### Computed minimum direct gaps for crystals of space group P2_1/m that contain oxygen

Below are 7 crystals of space group P2_1/m that contain oxygen. The minimum direct gaps in the table come from PBE0@PBE calculations run in GPAW 26.7.0. These runs start from structures that had already been relaxed with PBE. Unlike the other columns, the mean atomic mass comes from the formula, not from the calculations.

| crystal | minimum direct gap (eV) | mean atomic mass (u) |
|---|---|---|
| HfSnO4 | 5.0 | 60.2 |
| ZrHfO4 | 7.0 | 55.6 |
| TaNbO5 | 4.7 | 50.6 |
| Zr2N2O | 3.3 | 45.3 |
| Y2O3 | 5.3 | 45.2 |
| ZrGeO4 | 6.5 | 38.0 |
| Mg2Ga2O5 | 5.0 | 29.8 |

Zr2N2O sits at the low end with a minimum direct gap of 3.3 eV, and ZrHfO4 at the high end with 7.0 eV. For this set, knowing the minimum direct gap tells you little about the mean atomic mass.